**The maximum atomic spin moments of crystals of two elements**

For 7 crystals of two elements I calculated the maximum atomic spin moments with RPBE, running the calculations in PySCF 2.15.1. The results are in the table that follows. All structures come from an earlier relaxation with PBEsol. I did not calculate the mean atomic mass. It comes directly from the chemical formula.

| crystal | structure | mean atomic mass (u) | max. spin moment of an atom (μB) |
|---|---|---|---|
| EuS | rock salt | 92.01 | 7.1 |
| Gd2O3 | P-3m1 | 72.50 | 7.0 |
| DyAl2 | cubic Laves | 72.15 | 5.0 |
| FeO | rock salt | 35.92 | 3.7 |
| MnSb | NiAs type | 88.35 | 3.6 |
| FeCo | CsCl type | 57.39 | 2.9 |
| MnTe2 | Pa-3 | 103.38 | 2.8 |

In this table I see no clear relation between the mean atomic mass and the maximum atomic spin moment. I find almost the same mean atomic mass for Gd2O3 and DyAl2, 72.50 u against 72.15 u, while the maximum atomic spin moment differs clearly: 7.0 μB against 5.0 μB.